For 8 crystals of space group P-43m that contain antimony, lattice parameter a and formation energy were computed at the PBE level with Quantum ESPRESSO 7.5, as listed below.

| crystal | a (Å) | formation energy (eV/atom) |
|---|---|---|
| Al4SbP3 | 5.68 | -0.459 |
| Al4Sb3P | 6.04 | -0.241 |
| Ga4Sb3P | 6.04 | -0.182 |
| Zr4Co4Sb3As | 6.04 | -0.751 |
| In4Sb3N | 6.22 | 0.121 |
| Al3InSb4 | 6.32 | -0.151 |
| Ga3InSb4 | 6.32 | -0.142 |
| In4Sb3P | 6.46 | -0.121 |

The lattice parameter a is largest for In4Sb3P at 6.46 Å and smallest for Al4SbP3 at 5.68 Å. Where the formation energy is higher, the lattice parameter a is usually larger too. The trend breaks for In4Sb3N and Al3InSb4. Although the formation energy of In4Sb3N is higher, at 0.121 eV/atom against -0.151 eV/atom, its lattice parameter a of 6.22 Å is smaller than the 6.32 Å of Al3InSb4. Mean lattice parameter a: 6.33 Å for the 4 entries that contain indium, 5.95 Å for the rest.